Computed mean nearest-neighbour distance and surface energy of selected films that contain nickel

The table lists the mean nearest-neighbour distance and surface energy of 16 films that contain nickel, calculated with MEAM in LAMMPS.

| crystal | crystal structure | film | mean nearest-neighbour distance (Å) | surface energy (J/m²) |
|---|---|---|---|---|
| FeCoNi(100) | I4mm | 5.0 Å | 2.3979 | 2.1 |
| CoNi(11-20) | R-3m | 7.3 Å | 2.4250 | 2.0 |
| Fe3Ni(111) | Cu3Au type | 6.2 Å | 2.5039 | 2.0 |
| FeNi3(111) | Cu3Au type | 4.1 Å | 2.4519 | 1.9 |
| Ni2Cu(11-20) | CdI2 type | 6.3 Å | 2.4474 | 1.8 |
| Ni6Pt(100) | C2/m | 5.0 Å | 2.4906 | 1.7 |
| Ni4Pd(10-11) | R-3m | 8.9 Å | 2.4672 | 1.7 |
| Ni3Cu(100) | I4/mmm | 3.5 Å | 2.4423 | 1.7 |
| NiPd(110) | P4/mmm | 5.7 Å | 2.5854 | 1.7 |
| Ni2Pt(001) | Immm | 15.5 Å | 2.5258 | 1.7 |
| NiPt(101) | P4/mmm | 8.7 Å | 2.5838 | 1.7 |
| AlNi(110) | CsCl type | 16.4 Å | 2.4905 | 1.7 |
| Ni2Cu3(10-11) | R-3m | 4.4 Å | 2.3894 | 1.6 |
| Ni5Pt(100) | C2/m | 18.4 Å | 2.4930 | 1.5 |
| TiAl4Ni(010) | Amm2 | 5.9 Å | 2.6456 | 1.4 |
| NiCu2(110) | fluorite | 11.4 Å | 2.3600 | 1.0 |

In this set, the surface energy is no guide to the mean nearest-neighbour distance.